### Crystals of space group P-43m, minimum direct gap and lattice parameter a

Below are minimum direct gap and lattice parameter a for 6 crystals of space group P-43m. The values were computed with rev-vdW-DF2, using Quantum ESPRESSO. Mean atomic mass is fixed by the formula and is not a calculated quantity.

```
crystal  mean atomic mass (u)  minimum direct gap (eV)   a (Å)
PbBr4                  105.36                     0.18  5.6477
SnBr4                   87.67                     1.59  5.6697
GeBr4                   78.45                     1.95  5.6271
ZrI4                   119.76                     2.58  6.1126
HfBr4                   99.62                     4.04  5.7399
SiBr4                   69.54                     3.24  5.6090
```

- Lattice parameter a: maximum 6.1126 Å (ZrI4), minimum 5.6090 Å (SiBr4).
- The table shows a tendency toward a higher mean atomic mass in crystals with a larger lattice parameter a.
- Compare SnBr4 and PbBr4: lattice parameter a 5.6697 Å against 5.6477 Å, mean atomic mass 87.67 u against 105.36 u. Here the larger lattice parameter a comes with a mean atomic mass that is lower.
- Down one group, with the other element fixed, the lattice parameter a does not change in one direction: SiBr4 5.6090 Å, GeBr4 5.6271 Å, SnBr4 5.6697 Å, PbBr4 5.6477 Å.